### Table of effective hole mass, effective electron mass and band gap for crystals of space group Pm

The 7 crystals of space group Pm below are listed with their effective hole mass, effective electron mass and band gap, computed by r2SCAN in GPAW. The geometries were taken from a prior relaxation with PBE.

| crystal | hole mass (mₑ) | electron mass (mₑ) | band gap (eV) |
|---|---|---|---|
| Al2GaBN4 | 0.678 | 0.3 | 4.14 |
| Si2Ge3SnN8 | 1.531 | 0.3 | 2.51 |
| GaInB2N4 | 0.708 | 0.4 | 2.18 |
| Al2Ga3InP6 | 0.405 | 0.3 | 1.81 |
| Al4Sb2AsP | 0.333 | 0.4 | 1.00 |
| Al2GaBAs4 | 0.235 | 0.2 | 0.70 |
| Mn2Cd4Te3Se3 | 0.236 | 0.1 | 0.59 |

Crystals with a larger effective hole mass tend to have a larger band gap. An exception is Si2Ge3SnN8: its effective hole mass is larger than that of Al2GaBN4 (1.531 mₑ against 0.678 mₑ), yet its band gap is smaller (2.51 eV against 4.14 eV). The band gap is largest for Al2GaBN4 and smallest for Mn2Cd4Te3Se3, at 4.14 eV and 0.59 eV respectively.